### Data on crystals that contain calcium: mean nearest-neighbour distance and net spin moment per atom

The table lists the mean nearest-neighbour distance and net spin moment per atom of 10 crystals that contain calcium, calculated with r2SCAN in VASP.

| crystal | mean nearest-neighbour distance (Å) | net moment per atom (μB) |
|---|---|---|
| CaFeSi2O6 (C2/c) | 1.735 | 0.4 |
| Ca2CoO3 (Immm) | 2.035 | 0.2 |
| Ca2RuO4 (Cmce) | 2.069 | 0.3 |
| Ca2PtRhO6 (C2/m) | 2.072 | 0.1 |
| Ca2OsO4 (Cmce) | 2.080 | 0.3 |
| Ca2GaOsO6 (Fm-3m) | 2.093 | 0.3 |
| SrCaRu2O6 (P4/mmm) | 2.120 | 0.4 |
| Ca2FeClO3 (P4/nmm) | 2.183 | 0.7 |
| CaFeBrO2 (C2/m) | 2.212 | 1.0 |
| SrCaCo8Sn4 (I422) | 2.577 | 1.0 |

The mean nearest-neighbour distance and the net spin moment per atom tend to rise together: a larger mean nearest-neighbour distance usually goes with a larger net spin moment per atom. Ca2PtRhO6 departs from this pattern relative to CaFeSi2O6. Its mean nearest-neighbour distance is larger, 2.072 Å against 1.735 Å, while its net spin moment per atom is smaller, 0.1 μB against 0.4 μB. The mean net spin moment per atom is 0.7 μB for the 3 crystals that contain iron and 0.4 μB for the others.